The table below lists the effective hole mass and band gap of 8 crystals that contain lithium, all calculated with SCAN in VASP 6.6.1. Before these calculations, all structures had been relaxed using PBE.

\begin{tabular}{lrrr}
\hline
crystal & structure & hole mass (mₑ) & band gap (eV) \\
\hline
Li2TaSbO6 & R3 & 2.154 & 3.4 \\
LiBiO3 & R-3 & 3.457 & 1.4 \\
Li6HgO4 & P4\_2/nmc & 2.411 & 2.2 \\
LiNbO3 & R3c & 1.934 & 3.9 \\
NaLiSe & half-Heusler & 0.780 & 3.1 \\
Li2TiMoO6 & R3 & 2.055 & 2.9 \\
Li2HfMoO6 & R3 & 1.954 & 2.8 \\
Li6ZnO4 & P4\_2/nmc & 1.931 & 4.1 \\
\hline
\end{tabular}

A larger effective hole mass tends to go with a smaller band gap, although not in every case. Comparing Li2TaSbO6 and Li2HfMoO6 shows an exception. The effective hole mass is larger for Li2TaSbO6 (2.154 mₑ) than for Li2HfMoO6 (1.954 mₑ). The band gap, however, is larger for Li2TaSbO6 (3.4 eV) than for Li2HfMoO6 (2.8 eV). The effective hole mass of LiNbO3 and of Li2HfMoO6 is nearly identical, at 1.934 mₑ and 1.954 mₑ, yet the band gap is 3.9 eV for LiNbO3 and 2.8 eV for Li2HfMoO6. In this set, LiBiO3 has the smallest band gap, at 1.4 eV, and Li6ZnO4 the largest band gap, at 4.1 eV. Some of these crystals exist only on paper, and calculations like these do not show which of them can be made.